The outward shift of the neighbours and maximum shift of a host atom of oxygen vacancies in crystals that contain oxygen

We calculate the outward shift of the neighbours and maximum shift of a host atom of 11 oxygen vacancies in crystals that contain oxygen with PBE+D3(BJ) in the unnamed plane-wave code, and the following table reports the results.

<table>
<tr><th>crystal</th><th>crystal structure</th><th>defect</th><th>mean outward shift of neighbours (Å)</th><th>max. shift of a host atom (Å)</th></tr>
<tr><td>NiO2</td><td>P-3m1</td><td>O vacancy, cell of 26 atoms</td><td>-0.01</td><td>0.041</td></tr>
<tr><td>Te6Br2O11</td><td>Cmcm</td><td>O vacancy (site 1 of 4), cell of 37 atoms</td><td>-0.15</td><td>0.155</td></tr>
<tr><td>SnO</td><td>P4/nmm</td><td>O vacancy, +1.2% biaxial strain in the (001) plane, cell of 31 atoms</td><td>-0.04</td><td>0.035</td></tr>
<tr><td>MgSn5O6</td><td>Cm</td><td>O vacancy (site 2 of 3), cell of 35 atoms</td><td>-0.03</td><td>0.118</td></tr>
<tr><td>Bi2SeO5</td><td>Aem2</td><td>O vacancy (site 4 of 6), cell of 31 atoms</td><td>-0.17</td><td>0.458</td></tr>
<tr><td>MgSnO2</td><td>Pm</td><td>O vacancy (site 4 of 6), cell of 23 atoms</td><td>0.03</td><td>0.152</td></tr>
<tr><td>NbWO4</td><td>P-6m2</td><td>O vacancy (next to 3 W), cell of 23 atoms</td><td>-0.01</td><td>0.042</td></tr>
<tr><td>NbI2O</td><td>C2</td><td>O vacancy, cell of 31 atoms</td><td>0.20</td><td>0.277</td></tr>
<tr><td>CuSn3O4</td><td>Pmm2</td><td>O vacancy (next to 2 Cu and 2 Sn), cell of 31 atoms</td><td>-0.04</td><td>0.143</td></tr>
<tr><td>SnPbO3</td><td>Cmcm</td><td>O vacancy (site 2 of 2), cell of 29 atoms</td><td>0.00</td><td>0.292</td></tr>
<tr><td>ZnSn3O4</td><td>Pmm2</td><td>O vacancy (next to 4 Sn), cell of 31 atoms</td><td>-0.06</td><td>0.086</td></tr>
</table>

The maximum shift of a host atom spans a range from 0.035 Å for the O vacancy in SnO to 0.458 Å for the O vacancy in Bi2SeO5. In this table the outward shift of the neighbours and the maximum shift of a host atom show no clear relation.